We start with a table of 12 crystals of space group P-3m1. Its columns show the minimum optical phonon frequency, volume per atom and density of states near the Fermi level, each calculated with VASP at the r2SCAN level.

\begin{tabular}{lrrr}
\hline
crystal & min. optical phonon at Γ (cm⁻¹) & volume per atom (Å³) & DOS within 0.2 eV of the Fermi level (states/eV per atom) \\
\hline
Al3Co2 & 208 & 13.316 & 0.756 \\
CoNiTe2 & 86 & 17.750 & 0.678 \\
VMoN2 & 222 & 9.314 & 0.476 \\
TaW2 & 152 & 16.521 & 0.430 \\
Al3Ru2 & 151 & 15.317 & 0.349 \\
AlBAs2 & -261 & 15.275 & 0.333 \\
AlAuTe2 & 48 & 24.544 & 0.326 \\
In3Ni2 & 112 & 17.626 & 0.320 \\
AlAuSe2 & -55 & 20.150 & 0.249 \\
Al2Cu & 165 & 14.255 & 0.230 \\
Al3Cu2 & 132 & 14.521 & 0.215 \\
CaAl2Si2 & 128 & 21.070 & 0.089 \\
\hline
\end{tabular}

The volume per atom and the minimum optical phonon frequency tend to move in opposite directions in this table, although not without exception. Compare CaAl2Si2 with AlBAs2. Although CaAl2Si2 has the larger volume per atom of the two (21.070 Å³ and 15.275 Å³), its minimum optical phonon frequency of 128 cm⁻¹ is higher than the -261 cm⁻¹ of AlBAs2. Of the crystals in the table, VMoN2 has the highest minimum optical phonon frequency, at 222 cm⁻¹, and AlBAs2 has the lowest, at -261 cm⁻¹. Compare Al3Ru2 with AlBAs2. Their volume per atom is almost identical, at 15.317 Å³ and 15.275 Å³, yet the minimum optical phonon frequency is 151 cm⁻¹ for Al3Ru2 and -261 cm⁻¹ for AlBAs2.

When a phonon frequency in this table is negative, it should be read as imaginary. A beginner can take this as a simple rule: an imaginary frequency means the structure is not stable in the form shown.